Below are calculated minimum direct gap, minimum optical phonon frequency, maximum zone-centre phonon frequency without LO shift and mean nearest-neighbour distance for 8 crystals of three elements. The calculations used AM05 and ran in Quantum ESPRESSO.

| crystal | structure | minimum direct gap (eV) | min. optical phonon at Γ (cm⁻¹) | max. phonon at Γ, no LO shift (cm⁻¹) | mean nearest-neighbour distance (Å) |
|---|---|---|---|---|---|
| TiCO4 | F-43m | 3.85 | −79 | 1150.5 | 1.4482 |
| BaTiO3 | R3m | 2.85 | 163 | 529.2 | 2.0513 |
| CsNbO3 | P4mm | 2.61 | 82 | 852.4 | 2.1114 |
| CaTiO3 | cubic perovskite | 2.34 | −145 | 577.0 | 2.0846 |
| Ba2PI | R-3m | 1.29 | 52 | 204.5 | 3.3100 |
| VFeBi | half-Heusler | 1.01 | 194 | 255.7 | 2.5320 |
| BaLiSb | P-6m2 | 0.63 | 69 | 345.3 | 3.0523 |
| BaLiBi | P-6m2 | 0.34 | 58 | 329.6 | 3.1091 |

The mean nearest-neighbour distance and the maximum zone-centre phonon frequency without LO shift tend to move in opposite directions. Where the mean nearest-neighbour distance is larger, the maximum zone-centre phonon frequency without LO shift is usually lower. The tendency does not hold for CsNbO3 and BaTiO3. With 2.1114 Å against 2.0513 Å, CsNbO3 has the larger mean nearest-neighbour distance, but with 852.4 cm⁻¹ against 529.2 cm⁻¹, its maximum zone-centre phonon frequency without LO shift is higher.

The maximum zone-centre phonon frequency without LO shift ranges from 204.5 cm⁻¹ for Ba2PI up to 1150.5 cm⁻¹ for TiCO4. Split the table in two. The 4 crystals that contain oxygen average 777.3 cm⁻¹ in maximum zone-centre phonon frequency without LO shift, the rest 283.8 cm⁻¹. A minus sign in this table has a special meaning. It marks an imaginary phonon frequency. Such a frequency tells us the structure cannot stay stable as it is.